Calculated density and volume per atom of crystals of three elements

The table lists the density and volume per atom of 15 crystals of three elements. The values were calculated with PBE in GPAW.

```
crystal            density (g/cm³)  volume per atom (Å³)
CuAg5Sn2 (Pmm2)               9.36                  18.6
TaSi5C6 (P3m1)                4.87                  11.2
NaBiSe2 (P4/mmm)              6.12                  26.4
Co3NiSi8 (Pm-3m)              4.90                  13.0
ZrCuP (P-62m)                 6.78                  15.2
SiSn6O8 (P6_3mc)              5.03                  19.1
SiGe3Sn2 (Cmc2_1)             4.98                  26.9
Cd4Cu7Ag (Amm2)               8.90                  15.6
FePdSi2 (P2_1)                7.19                  12.6
Pd6SiGe2 (P3)                 9.87                  15.2
Li2BSb (Heusler)              3.98                  15.3
CuAg2Sn (Pmm2)                9.24                  17.9
Pt2SiGe (Pm)                 13.00                  15.7
Ge7Sn3C2 (Cm)                 5.56                  22.1
AgAuSn2 (P3m1)                9.46                  23.8
```

- No clear link between the density and the volume per atom appears in these data.
- The mean atomic mass in u, divided by the volume per atom in Å³, gives the density once multiplied by 1.6605. The result is in g/cm³.
- The mean volume per atom is 21.4 Å³ for the 6 crystals that contain tin. It is 15.6 Å³ for the rest.